Table of defect formation energy, density of states near the Fermi level and outward shift of the neighbours for point defects in crystals that contain copper

For 9 point defects in crystals that contain copper, the defect formation energy, density of states near the Fermi level and outward shift of the neighbours below were calculated with r2SCAN in the unnamed code.

| crystal | crystal structure | defect | defect formation energy (eV) | DOS within 0.4 eV of the Fermi level (states/eV per atom) | mean outward shift of neighbours (Å) |
|---|---|---|---|---|---|
| Y3ScCu4 | Im-3m | Sc vacancy, cell of 31 atoms | 1.986 | 0.677 | 0.28 |
| La4Cu3Bi8 | P-4m2 | Cu vacancy (site 2 of 3), cell of 29 atoms | -0.217 | 0.402 | -0.06 |
| Al4Co2CuRu | I4/mmm | Cu-on-Ru antisite, cell of 32 atoms | 1.138 | 0.364 | 0.01 |
| ZnCuAgPt | Pmm2 | Ag-on-Zn antisite, cell of 32 atoms | 0.470 | 0.295 | 0.03 |
| LaGa3Cu | I4mm | Ga-on-Cu antisite, cell of 25 atoms | -0.009 | 0.281 | 0.11 |
| LaCu2Ge2 | I4/mmm | La-on-Cu antisite, cell of 25 atoms | 2.541 | 0.276 | 0.31 |
| Cu2Ag10Sn3Sb | Pm | Ag vacancy (site 6 of 10), cell of 31 atoms | 0.323 | 0.275 | -0.04 |
| Al6Cu5Ir | Pmmm | Cu vacancy (next to 8 Al), cell of 23 atoms | 0.100 | 0.221 | -0.08 |
| Cu2H | R-3m | Cu vacancy, cell of 35 atoms | 0.552 | 0.157 | 0.04 |

The outward shift of the neighbours ranges from -0.08 Å for the Cu vacancy in Al6Cu5Ir to 0.31 Å for the La-on-Cu antisite in LaCu2Ge2. Where the defect formation energy is higher, the outward shift of the neighbours is mostly larger as well. One exception: the Cu-on-Ru antisite in Al4Co2CuRu has a higher defect formation energy than the Ga-on-Cu antisite in LaGa3Cu (1.138 eV against -0.009 eV), while its outward shift of the neighbours is smaller (0.01 Å against 0.11 Å).

Each defect is neutral, and its energy assumes that atoms are exchanged with the pure elements.